## Computed values of mean nearest-neighbour distance and formation energy for crystals of space group Pnma

We start with 8 crystals of space group Pnma. Their mean nearest-neighbour distance and formation energy were calculated with PET-MAD-S 1.6 in UPET, and the table shows the results.

<table>
<tr><th>crystal</th><th>mean nearest-neighbour distance (Å)</th><th>formation energy (eV/atom)</th></tr>
<tr><td>BaH2</td><td>2.66</td><td>-0.6196</td></tr>
<tr><td>BaF2</td><td>2.63</td><td>-4.2064</td></tr>
<tr><td>MoGe2</td><td>2.59</td><td>-0.1438</td></tr>
<tr><td>PtGe</td><td>2.50</td><td>-0.4605</td></tr>
<tr><td>SrF2</td><td>2.46</td><td>-4.2442</td></tr>
<tr><td>Pd3P</td><td>2.33</td><td>-0.5196</td></tr>
<tr><td>CaF2</td><td>2.31</td><td>-4.2348</td></tr>
<tr><td>CuPS</td><td>2.14</td><td>-0.3324</td></tr>
</table>

At one end of the range is BaH2, whose mean nearest-neighbour distance is largest in the table at 2.66 Å, and at the other end is CuPS, whose mean nearest-neighbour distance is smallest, at 2.14 Å. There is no obvious tendency connecting mean nearest-neighbour distance and formation energy in this table, so one cannot be used to guess the other.

The series CaF2 2.31 Å, SrF2 2.46 Å, BaF2 2.63 Å shows a group trend: as the element that changes moves down its group, the mean nearest-neighbour distance grows step by step. Compare Pd3P and CaF2. Their mean nearest-neighbour distance is very similar, 2.33 Å against 2.31 Å, while the formation energy is -0.5196 eV/atom for Pd3P and -4.2348 eV/atom for CaF2.